**Minimum optical phonon frequency, elastic constant C12 and longitudinal speed of sound of crystals of space group I4mm**

This table gives calculated minimum optical phonon frequency, elastic constant C12 and longitudinal speed of sound for 17 crystals of space group I4mm. The calculations used SevenNet-l3i5 and were run in SevenNet.

```
crystal         min. optical phonon at Γ (cm⁻¹)  C12 (GPa)  longitudinal speed of sound (km/s)
Zr4Ti4Ag3Hg                                31.9         69                               4.333
VWGe                                      120.7        205                               4.446
Zr4Ti4Ag3Au                                37.7         74                               4.502
TaNb3In2Ge4Sb2                             20.4         83                               4.503
TaWGe                                      92.0        194                               4.662
TaNb3Ge4Sn2Sb2                             37.8         74                               4.880
Al4CoNiPd2                                 73.1         92                               5.298
Fe4Ni3                                     85.8         35                               5.522
WSiGe                                     157.1        235                               5.605
CoNiRu                                    137.4        112                               5.931
CrAlMo                                    163.6        160                               5.979
CoNiMoSi6                                 122.8        152                               6.714
YScInN3                                   114.6         79                               6.741
ZrHfTiN3                                  122.1        208                               6.872
TaNbVC3                                   108.4        311                               7.747
Ti2NbCN2                                  151.8        211                               8.680
Ti2VCN2                                   152.8        173                               9.131
```

By longitudinal speed of sound, Ti2VCN2 comes out on top with 9.131 km/s and Zr4Ti4Ag3Hg at the bottom with 4.333 km/s. On the whole, the minimum optical phonon frequency and the longitudinal speed of sound rise together, though not in every case.

Compare WSiGe and TaNbVC3. The minimum optical phonon frequency is 157.1 cm⁻¹ for WSiGe and 108.4 cm⁻¹ for TaNbVC3, so WSiGe has the higher minimum optical phonon frequency. Still, its longitudinal speed of sound of 5.605 km/s is lower than the 7.747 km/s of TaNbVC3. The 3 crystals that contain carbon have a mean longitudinal speed of sound of 8.519 km/s, the rest one of 5.428 km/s.